I used VASP with r2SCAN+D3(BJ) to calculate the gap between filled and empty levels and defect formation energy for 11 point defects in crystals that contain antimony. The table gives the values I obtained.

```
crystal,crystal structure,defect,gap between filled and empty levels (eV),defect formation energy (eV)
Sb2Te3,R-3m,"Te vacancy (6-fold site), cell of 34 atoms",0.00,1.8
Bi2Sb2Te5Se,R3m,"Bi vacancy (site 2 of 2), cell of 29 atoms",0.00,2.4
BiSbTeSe2,R3m,"Sb-on-Te antisite, cell of 35 atoms",0.00,1.2
ScSb3Te4Se2,Pm,"Sb vacancy (site 2 of 3), cell of 29 atoms",0.00,1.7
Sb6Te7Se2,C2/m,"Sb interstitial, cell of 31 atoms",0.00,1.7
BiSb3Te3Se3,R3m,"Se vacancy (next to 6 Sb), cell of 29 atoms",0.39,2.0
Bi3Sb3Te5Se4,Cm,"Te-on-Se antisite (next to 1 Bi and 2 Sb), cell of 30 atoms",0.44,0.2
Bi3SbTe6,Pm,"Te vacancy (site 2 of 6), cell of 29 atoms",0.45,2.0
BiSb3Te5Se,R3m,"Se-on-Te antisite (site 4 of 5), cell of 30 atoms",0.48,-0.1
SbSeI,Pnma,"Se vacancy, cell of 23 atoms",1.59,1.5
SbOF,Pnma,"O vacancy, cell of 23 atoms",1.88,4.3
```

I could not find any clear relation between the defect formation energy and the gap between filled and empty levels in this table.

I treated the defects as neutral, and the defect energies are given for exchange of atoms with the pure elements.